Exercise: comparing net spin moment per atom and density across crystals that contain manganese

Using PBEsol as implemented in VASP 6.6.1, the net spin moment per atom and density were calculated for 11 crystals that contain manganese. The results are shown below.

```
crystal      structure  net moment per atom (μB)  density (g/cm³)
MnFePd6          Fm-3m                       1.1           11.000
Mn3Zn4Re        P4/mmm                       1.2            9.655
MnNi2Sb         P4/mmm                       1.0            8.875
MnNi2Sb       P4_2/mmc                       1.1            8.827
Mn3Ge         P6_3/mmc                       1.1            8.573
Mn4Ga5Ni        P4/mmm                       0.9            8.276
Mn6ZnGaN2        Fm-3m                       0.7            7.851
MnFeSO             R3m                       1.8            5.621
Li2Mn3NiO8         R3m                       0.5            4.562
Li7Mn4CoO12         C2                       0.6            4.303
MnFeP2O6           R3m                       0.1            3.196
```

Crystals with a higher density mostly have a larger net spin moment per atom as well. A case that runs against it is MnNi2Sb (P4/mmm), whose density of 8.875 g/cm³ exceeds the 5.621 g/cm³ of MnFeSO, while its net spin moment per atom of 1.0 μB is smaller than the value for MnFeSO, 1.8 μB. Looking down the net spin moment per atom column, the largest value belongs to MnFeSO (1.8 μB) and the smallest to MnFeP2O6 (0.1 μB).